Calculated ionisation energy and minimum direct gap of sheets that contain iodine

The table below lists the ionisation energy and minimum direct gap of 8 sheets that contain iodine, calculated with r2SCAN+D3(BJ) in the unnamed plane-wave code.

| crystal | form | ionisation energy (eV) | minimum direct gap (eV) |
|---|---|---|---|
| HfTe2I2 | single layer | 5.50 | 1.4 |
| NbI2O | single layer | 5.53 | 1.2 |
| Ga2SnI6 | 2 layers | 5.98 | 2.5 |
| MgI2 | 3 layers | 6.72 | 4.7 |
| ZnI2 | 3 layers | 6.26 | 3.1 |
| ThTe2I2 | 3 layers | 5.62 | 1.3 |
| BiSbS2I2 | 2 layers | 5.90 | 2.0 |
| LaYI2O2 | single layer | 6.68 | 4.3 |

The largest minimum direct gap in the table belongs to MgI2 (4.7 eV), the smallest to NbI2O (1.2 eV). In general, the ionisation energy is higher where the minimum direct gap is larger, with some exceptions. The tendency does not hold for HfTe2I2 and NbI2O: with 1.4 eV the minimum direct gap of HfTe2I2 is larger than the 1.2 eV of NbI2O, while the ionisation energy of HfTe2I2, 5.50 eV, is lower than that of NbI2O, 5.53 eV.